### Table of electron affinity, ionisation energy and band gap for films with (001) faces that contain sulfur

For 6 films with (001) faces that contain sulfur, the table gives the electron affinity, ionisation energy and band gap as calculated with WC. The calculations were run in GPAW 26.7.0. The calculations start from structures that were relaxed earlier with PBEsol.

```
crystal,crystal structure,film,electron affinity (eV),ionisation energy (eV),band gap (eV)
Na3PS3O(001),–,"14 Å, O at the surface",2.4,4.83,2.404
MgS(001),rock salt,12.9 Å,2.7,5.50,2.765
Na3PS4(001),–,"14 Å, S at the surface",3.3,5.72,2.372
Na3PSeS3(001),–,"14 Å, Se at the surface",3.6,5.76,2.131
Na3PTeS3(001),–,"14 Å, Te at the surface",4.0,5.62,1.638
Ti3S2O4(001),–,"7 Å, S at the surface",5.9,6.90,0.978
```

Looking at the ionisation energy column, Ti3S2O4(001) comes out on top with 6.90 eV and Na3PS3O(001) at the bottom with 4.83 eV. The electron affinity mostly follows the ionisation energy, so that a higher ionisation energy tends to come with a larger electron affinity. This does not hold for Na3PS4(001) and Na3PTeS3(001). Although Na3PS4(001) has the higher ionisation energy of the two (5.72 eV against 5.62 eV), its electron affinity is smaller, at 3.3 eV against 4.0 eV.